This table covers 8 crystals that contain molybdenum. For each crystal it gives the formation energy and volume per atom. The values come from calculations with r2SCAN, run in VASP.

| crystal | formation energy (eV/atom) | volume per atom (Å³) |
|---|---|---|
| MoGe (P2_13) | -0.080 | 15.37 |
| K2HfMoO6 (P4/mmm) | -2.655 | 13.02 |
| HfVMo2O8 (P-4m2) | -2.574 | 11.94 |
| Mo3C2 (P4/mbm) | 0.237 | 11.02 |
| CaMoN2 (P6_3/mmc) | -1.111 | 11.30 |
| TaCo3Ru3Mo (P-4m2) | -0.018 | 12.97 |
| MoPb3O8 (Immm) | -1.332 | 14.17 |
| Mo3SiGe5 (C2) | -0.104 | 14.75 |

Among these crystals, the volume per atom is largest for MoGe (15.37 Å³). It is smallest for Mo3C2 (11.02 Å³). The formation energy does not follow the volume per atom in any clear way here.